Effective electron mass, effective hole mass and minimum direct gap of crystals of four elements

Listed here are 7 crystals of four elements together with their effective electron mass, effective hole mass and minimum direct gap. The calculations used PW91 as implemented in SIESTA. The calculations start from structures already relaxed with r2SCAN. Unlike the other columns, the mean atomic mass needs no calculation beyond the formula.

```
crystal,mean atomic mass (u),electron mass (mₑ),hole mass (mₑ),minimum direct gap (eV)
Na2CdSe2O6 (R-3m),37.48,0.615,4.227,4.022
Ba2TiSnO6 (P4/mmm),53.72,0.665,1.299,2.102
K2CdSe2O6 (R-3m),40.41,0.624,5.804,4.010
KScZr2O6 (Amm2),36.25,1.520,1.797,3.645
YSc2Ga2N5 (Imm2),38.83,0.326,0.412,1.018
Tl2CdSe2O6 (R-3m),70.46,0.850,1.596,3.049
AlGa3In2N6 (P31m),45.82,0.144,0.393,1.353
```

The minimum direct gap is largest for Na2CdSe2O6 and smallest for YSc2Ga2N5, at 4.022 eV and 1.018 eV respectively. Crystals with a larger minimum direct gap mostly have a larger effective hole mass as well. The trend does not hold for Na2CdSe2O6 and K2CdSe2O6. Although the minimum direct gap of Na2CdSe2O6 is larger (4.022 eV versus 4.010 eV), its effective hole mass is smaller (4.227 mₑ versus 5.804 mₑ). Averaged over the 3 crystals that contain selenium, the minimum direct gap is 3.694 eV. The remaining crystals average 2.030 eV.